### Crystals of space group C2/m and their mean nearest-neighbour distance and density

The mean nearest-neighbour distance and density of 7 crystals of space group C2/m were computed with SevenNet-l3i5 in SevenNet. The table collects the results.

```
crystal    mean nearest-neighbour distance (Å)  density (g/cm³)
Hf2NbVN4                                  2.16            10.66
LaScAu2O4                                 2.10             7.86
Al6Ni5Pd                                  2.50             6.22
Hf2SiGeO8                                 1.88             7.53
ThCN                                      2.00             8.39
TiSi3O8                                   1.79             4.19
TiNb3Se8                                  2.58             5.91
```

We find no clear link between the density and the mean nearest-neighbour distance here. The largest mean nearest-neighbour distance in the table is that of TiNb3Se8, 2.58 Å. The smallest is that of TiSi3O8, 1.79 Å.